## Point defects in crystals that contain silicon: distance to the site's neighbours and change in volume per atom from calculation

The table below lists the distance to the site's neighbours and change in volume per atom of 11 point defects in crystals that contain silicon, all calculated with r2SCAN in VASP.

```
crystal,crystal structure,defect,mean distance to neighbours (Å),change in volume (%)
Si4SnC5,R3m,25% P,1.887,-0.73
Si3Bi2O9,P6_3/m,"Ti-doped, cell of 28 atoms",1.912,-2.83
Si5Ge2C3,Cm,11.1% B,2.017,2.09
Si5Ge7,P3m1,20% P,2.389,0.11
Si7Ge,Cm,3.57% Al,2.424,0.82
Si,R-3,"Ga-doped, cell of 32 atoms",2.437,0.04
SiGe5Sn2,P3m1,5% P,2.544,-0.47
SiSn,P-6m2,25% Pb,2.708,2.14
Y2AlSi2,Immm,14.3% In,2.734,1.13
NbSi2,P6_222,11.1% Sc,2.740,1.09
PtSi,Pnma,12.5% Zr,2.763,3.32
```

Sorting the table by distance to the site's neighbours reveals a broad trend: crystals with a larger distance to the site's neighbours mostly have a larger change in volume per atom too. One pair that goes against it is SiGe5Sn2 with 5% P and Si5Ge2C3 with 11.1% B. Although SiGe5Sn2 with 5% P has the larger distance to the site's neighbours, 2.544 Å compared with 2.017 Å, its change in volume per atom of -0.47 % is smaller than the 2.09 % of Si5Ge2C3 with 11.1% B. The same holds for NbSi2 with 11.1% Sc compared with SiSn with 25% Pb. Although NbSi2 with 11.1% Sc has a larger distance to the site's neighbours (2.740 Å versus 2.708 Å), its change in volume per atom of 1.09 % is smaller than the value of 2.14 % for SiSn with 25% Pb.